### Crystals of space group Cm: density and volume per atom

The following table holds calculated values. It gives the density and volume per atom for 10 crystals of space group Cm. The calculations used PBE in VASP 6.6.1. Mean atomic mass comes directly from the formula. The calculations do not produce it.

| crystal | density (g/cm³) | mean atomic mass (u) | volume per atom (Å³) |
|---|---|---|---|
| NaH | 1.4 | 12.0 | 14.20 |
| Al4N3 | 3.0 | 21.4 | 11.74 |
| Mg | 1.8 | 24.3 | 22.96 |
| Al2Cu | 3.9 | 39.2 | 16.50 |
| RuWO4 | 8.6 | 58.2 | 11.18 |
| Mg3CdSe4 | 3.8 | 62.7 | 27.67 |
| ZnSe | 5.1 | 72.2 | 23.66 |
| NaTa3O3 | 11.3 | 87.7 | 12.88 |
| Sn2PbS3 | 5.7 | 90.1 | 26.16 |
| NiPdIrWMo | 14.4 | 127.4 | 14.67 |

Crystals with a higher mean atomic mass mostly have a higher density as well. ZnSe and RuWO4 go against this tendency. The mean atomic mass of ZnSe is higher, at 72.2 u against 58.2 u. Yet its density is lower, at 5.1 g/cm³ against 8.6 g/cm³.

ZnSe has heavier atoms than RuWO4. One might expect it to be denser. Yet its volume per atom is 23.66 Å³, while that of RuWO4 is 11.18 Å³. Because density is mean atomic mass over volume per atom, the extra room makes ZnSe less dense. Among these crystals, the density is highest for NiPdIrWMo (14.4 g/cm³). It is lowest for NaH (1.4 g/cm³).